Calculated net spin moment per atom, degree of spin polarisation near the Fermi level and density of states near the Fermi level for crystals of four elements

The net spin moment per atom, degree of spin polarisation near the Fermi level and density of states near the Fermi level of 6 crystals of four elements follow. They were calculated with SIESTA, using LDA. The crystal structures were relaxed beforehand with a different method, PBE+D3(BJ).

| crystal | structure | net moment per atom (μB) | degree of spin polarisation (%) | DOS within 0.2 eV of the Fermi level (states/eV per atom) |
|---|---|---|---|---|
| VWTe2S2 | P-6m2 | 0.077 | 5.02 | 0.67 |
| VSbAs2Cl2 | P3m1 | 0.106 | 21.25 | 0.56 |
| HfVPtTe6 | P3m1 | 0.161 | 52.38 | 0.51 |
| VSnSe2S2 | P-6m2 | 0.110 | 47.35 | 0.40 |
| VMoTe2S2 | P3m1 | 0.110 | 46.25 | 0.37 |
| Mg2CuHgO4 | R3m | 0.126 | 82.00 | 0.25 |

Mg2CuHgO4 has the highest degree of spin polarisation near the Fermi level in the table, 82.00 %. VWTe2S2 has the lowest degree of spin polarisation near the Fermi level, 5.02 %. There is a positive tendency. Where the net spin moment per atom is larger, the degree of spin polarisation near the Fermi level is mostly higher too. Not every pair fits. For HfVPtTe6 the net spin moment per atom is 0.161 μB and the degree of spin polarisation near the Fermi level is 52.38 %. For Mg2CuHgO4 they are 0.126 μB and 82.00 %. The degree of spin polarisation near the Fermi level of HfVPtTe6 is lower, although its net spin moment per atom is larger.